I computed the maximum zone-centre phonon frequency without LO shift, lattice parameter a and Poisson's ratio for 8 crystals with the zinc-blende structure with GFN1-xTB, using tblite, and collect the results in the following table. I obtained the mean atomic mass from the formula of each crystal, not from the calculations.

| crystal | mean atomic mass (u) | max. phonon at Γ, no LO shift (cm⁻¹) | a (Å) | Poisson's ratio |
|---|---|---|---|---|
| GeSn | 95.67 | 228.8 | 6.09 | 0.3454 |
| InP | 72.90 | 332.7 | 5.97 | 0.3306 |
| SiGe | 50.36 | 332.0 | 5.70 | 0.2804 |
| CuCl | 49.50 | 217.7 | 5.51 | 0.4010 |
| BAs | 42.87 | 702.9 | 4.71 | 0.1789 |
| AlP | 28.98 | 369.4 | 5.56 | 0.2687 |
| BP | 20.89 | 783.0 | 4.57 | 0.1753 |
| BN | 12.41 | 1006.6 | 3.61 | 0.1473 |

The Poisson's ratio is highest for CuCl, with 0.4010, and lowest for BN, with 0.1473. Crystals with a higher Poisson's ratio mostly have a lower maximum zone-centre phonon frequency without LO shift. Not every pair follows this. For InP the Poisson's ratio is 0.3306 and for SiGe it is 0.2804, so InP has the higher Poisson's ratio, yet the maximum zone-centre phonon frequency without LO shift of InP, 332.7 cm⁻¹, is higher than that of SiGe, 332.0 cm⁻¹. The mean Poisson's ratio is 0.1672 among the 3 crystals that contain boron and 0.3252 among the others.